Gathered in the table are 6 crystals that contain selenium, together with their band gap, effective electron mass and effective hole mass as calculated with VASP 6.6.1 using mBJ. Structural relaxation preceded the calculations and was performed with PBEsol. The column of mean atomic masses derives from the formulas and not from the calculations.

```
crystal      structure  mean atomic mass (u)  band gap (eV)  electron mass (mₑ)  hole mass (mₑ)
ZnPbSeS            R3m                  95.9          0.742                0.25           0.338
Cd3SeS2          I-4m2                  80.1          2.325                0.22           0.515
MgZn3Hg2Se6         Cm                  91.3          1.483                0.18           0.467
MgZn3SeS3          R3m                  49.4          3.165                0.27           0.561
Mg2Zn3SeS4         R3m                  45.2          3.298                0.28           0.568
CaZn2SeS2         P3m1                  52.3          3.281                0.28           0.622
```

The data suggest that the effective electron mass is generally larger in crystals whose effective hole mass is larger. One pair that goes against it is Cd3SeS2 and ZnPbSeS. Although Cd3SeS2 has the larger effective hole mass, 0.515 mₑ compared with 0.338 mₑ, its effective electron mass of 0.22 mₑ is smaller than the 0.25 mₑ of ZnPbSeS.